## Elastic constant C11 and elastic constant C13 of crystals that contain yttrium

For 16 crystals that contain yttrium, the elastic constant C11 and elastic constant C13 below were calculated with SevenNet-0 using SevenNet 0.13.0. Mean atomic masses follow from the formulas, not from the calculations.

| crystal | C11 (GPa) | mean atomic mass (u) | C13 (GPa) |
|---|---|---|---|
| GdYN2 (P4/mmm) | 259.2 | 69 | 91.5 |
| YScAl2In2N6 (P3m1) | 276.0 | 42 | 111.1 |
| Y3AlIn2N6 (P3m1) | 171.8 | 51 | 91.5 |
| YPt6B2 (P6/mmm) | 249.4 | 142 | 124.8 |
| La2LuYO6 (P3m1) | 188.8 | 64 | 78.3 |
| YMnAs2 (P4/nmm) | 131.1 | 73 | 55.2 |
| YAlN2 (P4/mmm) | 319.7 | 36 | 144.0 |
| LuYSn6 (P4/mmm) | 58.9 | 122 | 56.0 |
| YScAlN3 (P3m1) | 303.6 | 34 | 141.9 |
| LuYSc2O6 (P-6m2) | 254.6 | 45 | 104.6 |
| YSc2Al2N5 (R3m) | 322.4 | 30 | 140.7 |
| YAgSeO (R3m) | 115.7 | 73 | 53.3 |
| YAlO3 (R-3) | 276.2 | 33 | 97.3 |
| LuYO3 (R32) | 258.4 | 62 | 99.9 |
| YAlN2 (P3m1) | 162.2 | 36 | 98.0 |
| YScInN3 (I4mm) | 285.0 | 48 | 111.4 |

Where the elastic constant C11 is higher, the elastic constant C13 is mostly higher as well. YAlO3 is an exception: its elastic constant C11 is higher than that of YPt6B2 (276.2 GPa against 249.4 GPa), yet its elastic constant C13 is lower (97.3 GPa against 124.8 GPa). Another exception concerns GdYN2, whose elastic constant C11 of 259.2 GPa is higher than the 162.2 GPa of YAlN2 (P3m1), but whose elastic constant C13 of 91.5 GPa is lower than the 98.0 GPa of YAlN2 (P3m1).